Using VASP at the r2SCAN+D3(BJ) level, we have calculated the band gap, density, volume per atom and estimated Vickers hardness of 15 crystals that contain gallium. The results are collected in the table below.

| crystal | band gap (eV) | density (g/cm³) | volume per atom (Å³) | estimated Vickers hardness (GPa) |
|---|---|---|---|---|
| GaInSb2 (P3m1) | 0.000 | 5.6 | 31.55 | 3.9 |
| AlGaIn2Sb4 (Pmm2) | 0.540 | 5.3 | 31.59 | 4.1 |
| GaSb (zinc blende) | 0.515 | 5.6 | 28.37 | 4.9 |
| GaSb (wurtzite) | 0.446 | 5.6 | 28.36 | 5.1 |
| AlGaIn2As4 (Pmm2) | 0.827 | 5.2 | 25.15 | 5.5 |
| Al4Ga2Sb3As3 (Pm) | 0.805 | 4.5 | 25.64 | 5.8 |
| Al3GaSb2As2 (Amm2) | 0.803 | 4.4 | 25.64 | 5.8 |
| AlGaInAs3 (P3m1) | 0.693 | 5.0 | 24.29 | 5.9 |
| Al3GaSb2P2 (P-4m2) | 1.042 | 3.9 | 24.17 | 6.2 |
| AlGaIn2P4 (P3m1) | 1.238 | 4.1 | 22.67 | 6.3 |
| GaAs (zinc blende) | 1.052 | 5.4 | 22.43 | 7.2 |
| Ga3As2P (Imm2) | 1.473 | 5.0 | 21.57 | 7.9 |
| GaP (zinc blende) | 1.837 | 4.2 | 19.99 | 8.9 |
| AlGaIn2N4 (P-42m) | 1.213 | 6.1 | 12.98 | 12.2 |
| GaN (wurtzite) | 2.367 | 6.1 | 11.34 | 17.4 |

Across the table, the estimated Vickers hardness spans from 3.9 GPa in GaInSb2 up to 17.4 GPa in GaN. A higher estimated Vickers hardness is, for the most part, accompanied by a smaller volume per atom. Comparing Al4Ga2Sb3As3 with AlGaIn2As4 illustrates a departure from the trend. With an estimated Vickers hardness of 5.8 GPa against 5.5 GPa, Al4Ga2Sb3As3 might be expected to follow the pattern, yet its volume per atom of 25.64 Å³ is larger than the 25.15 Å³ found for AlGaIn2As4. The 7 crystals that contain antimony have a mean estimated Vickers hardness of 5.1 GPa, compared with 8.9 GPa for the remainder. For GaP 8.9 GPa, GaAs 7.2 GPa, GaSb (zinc blende) 4.9 GPa, where one element moves down its group while the rest of the composition is unchanged, each step lowers the estimated Vickers hardness. Whether all of these crystals can actually be prepared is not addressed by calculations of this type, and several exist only in theory.